### Formation energy and lattice parameter a for a set of crystals of the Cu3Au type

The table below lists the formation energy and lattice parameter a of 19 crystals of the Cu3Au type, all calculated with PBE in VASP.

<table>
<tr><th>crystal</th><th>formation energy (eV/atom)</th><th>a (Å)</th></tr>
<tr><td>AuPt3</td><td>0.0551</td><td>4.011</td></tr>
<tr><td>Nd3Tl</td><td>−0.2477</td><td>4.989</td></tr>
<tr><td>AgP3</td><td>0.7590</td><td>4.025</td></tr>
<tr><td>KAg3</td><td>0.2724</td><td>4.530</td></tr>
<tr><td>AgAs3</td><td>0.4382</td><td>4.269</td></tr>
<tr><td>MnNi3</td><td>−0.1172</td><td>3.567</td></tr>
<tr><td>Ag3Pt</td><td>0.0079</td><td>4.087</td></tr>
<tr><td>Pd3Ru</td><td>0.2075</td><td>3.903</td></tr>
<tr><td>TiAl3</td><td>−0.3759</td><td>3.979</td></tr>
<tr><td>Ca3La</td><td>0.1052</td><td>5.492</td></tr>
<tr><td>CuPd3</td><td>−0.0681</td><td>3.875</td></tr>
<tr><td>FePt3</td><td>−0.1970</td><td>3.908</td></tr>
<tr><td>MgIn3</td><td>−0.0415</td><td>4.665</td></tr>
<tr><td>Cu3As</td><td>0.0333</td><td>3.754</td></tr>
<tr><td>AlIn3</td><td>0.1288</td><td>4.646</td></tr>
<tr><td>PrTl3</td><td>−0.3377</td><td>4.858</td></tr>
<tr><td>Ga3Ge</td><td>0.0859</td><td>4.249</td></tr>
<tr><td>CaSn3</td><td>−0.3885</td><td>4.777</td></tr>
<tr><td>K3Ag</td><td>0.1043</td><td>5.786</td></tr>
</table>

- In this table there is no clear relationship between the lattice parameter a and the formation energy.
- AgP3 comes out with the highest formation energy in the table, 0.7590 eV/atom, whilst CaSn3 has the lowest formation energy, −0.3885 eV/atom.
- Averaged over the 5 crystals that contain silver, the formation energy is 0.3164 eV/atom, compared with −0.0827 eV/atom for the rest.